# Computed ionisation energy, surface energy and electron affinity for a set of films that contain nickel

The table below lists the ionisation energy, surface energy and electron affinity of 12 films that contain nickel, all calculated with PBEsol in GPAW.

| crystal | crystal structure | film | ionisation energy (eV) | surface energy (J/m²) | electron affinity (eV) |
|---|---|---|---|---|---|
| NiWO4(001) | P2/c | 9.8 Å | 6.3 | 1.3 | 5.94 |
| Rb2NiF6(110) | Fm-3m | 5.9 Å | 7.6 | 0.2 | 5.78 |
| CsRbNiF6(110) | F-43m | 6.1 Å | 7.4 | 0.1 | 5.56 |
| VNiSi(110) | half-Heusler | 7.7 Å | 4.9 | 2.2 | 4.87 |
| CsNiCl3(11-20) | P6_3/mmc | 10.6 Å | 5.2 | 0.2 | 4.82 |
| VNiTe4(010) | P2_1/m | 7.2 Å | 4.7 | 0.6 | 4.66 |
| NiTeSe(11-20) | P3m1 | 3.7 Å | 4.4 | 0.6 | 4.33 |
| TiNiSn(110) | half-Heusler | 8.3 Å | 4.3 | 2.1 | 4.30 |
| Y2Ni2BiSb(11-20) | R3m | 8.9 Å | 3.6 | 1.4 | 3.49 |
| LuScNi2Sb2(11-20) | R3m | 4.3 Å | 3.7 | 1.5 | 3.44 |
| LuNiP(110) | half-Heusler | 8.2 Å | 3.2 | 1.7 | 3.21 |
| K4NiPt(11-20) | R-3m | 5.3 Å | 2.0 | 0.2 | 1.89 |

Among all entries, the highest ionisation energy is found for Rb2NiF6(110) and the lowest ionisation energy for K4NiPt(11-20), with values of 7.6 eV and 2.0 eV respectively. In these crystals, a larger electron affinity generally goes along with a higher ionisation energy. A counterexample is provided by NiWO4(001), whose electron affinity of 5.94 eV is larger than the 5.78 eV of Rb2NiF6(110), while its ionisation energy of 6.3 eV is lower than that of Rb2NiF6(110), which is 7.6 eV.